# Mean nearest-neighbour distance and lattice parameter c for crystals with the hcp structure

The table below gives the mean nearest-neighbour distance and lattice parameter c of 7 crystals with the hcp structure, which I calculated with CHGNet 0.3.0 in the chgnet package.

| crystal | mean nearest-neighbour distance (Å) | c (Å) |
|---|---|---|
| Cu | 2.5467 | 4.1431 |
| Os | 2.6862 | 4.3144 |
| Pd | 2.7857 | 4.5372 |
| Mg | 3.1644 | 5.1331 |
| Tl | 3.5370 | 5.7607 |
| Gd | 3.5997 | 5.8735 |
| Cs | 5.5224 | 9.0279 |

At the top end of mean nearest-neighbour distance is Cs with 5.5224 Å. At the bottom end is Cu with 2.5467 Å. Without exception, ranking the crystals by lattice parameter c gives the same ranking as by mean nearest-neighbour distance.